### Calculated density, band gap and mean nearest-neighbour distance for crystals that contain oxygen

Calculations with PBEsol+D3 in GPAW supplied the density, band gap and mean nearest-neighbour distance for the 7 crystals that contain oxygen listed here.

```
crystal    structure  density (g/cm³)  band gap (eV)  mean nearest-neighbour distance (Å)
Lu2O3          P-3m1            10.67            3.8                                 2.21
TlO           I4/mmm             9.33            0.0                                 2.27
Ba3PbO         Pm-3m             6.70            0.0                                 2.92
ZnO      zinc blende             5.80            0.6                                 1.96
TeSO6            R-3             5.64            1.5                                 1.70
SO3             R-3c             4.31            1.9                                 1.68
AlO           I4/mmm             2.78            2.6                                 1.93
```

Read row by row, the table suggests that the mean nearest-neighbour distance mostly follows the density upward. One departure from the rule concerns Lu2O3 and Ba3PbO. Although Lu2O3 has the higher density (10.67 g/cm³, compared with 6.70 g/cm³), its mean nearest-neighbour distance of 2.21 Å is smaller than the 2.92 Å of Ba3PbO. The density ranges from 2.78 g/cm³ for AlO to 10.67 g/cm³ for Lu2O3.